## Crystals of space group R3m: elastic constant C12, birefringence and elastic constant C11

For this report I calculated the elastic constant C12, birefringence and elastic constant C11 of 9 crystals of space group R3m, using PBEsol in Quantum ESPRESSO, and the results are gathered in the table below.

| crystal | C12 (GPa) | birefringence, extraordinary less ordinary index | C11 (GPa) |
|---|---|---|---|
| GeSiC2 | 75.62 | 0.02 | 426 |
| ScAlN2 | 110.40 | −0.06 | 277 |
| BaTiO3 | 78.00 | −0.10 | 264 |
| KNbO3 | 97.39 | −0.09 | 241 |
| YScN2 | 103.13 | −0.02 | 191 |
| Sr2ClF3 | 32.86 | −0.01 | 85 |
| KBrO3 | 14.09 | −0.14 | 48 |
| KClO3 | 12.76 | −0.12 | 41 |
| NaCNO | 13.10 | 0.26 | 35 |

NaCNO comes out with the highest birefringence in the table, 0.26, whilst KBrO3 has the lowest birefringence, -0.14. The elastic constant C11 and the birefringence do not appear to be related in any obvious way here. If the table is split into the 3 crystals that contain nitrogen and the remainder, the mean birefringence is 0.06 for the first group and -0.07 for the second.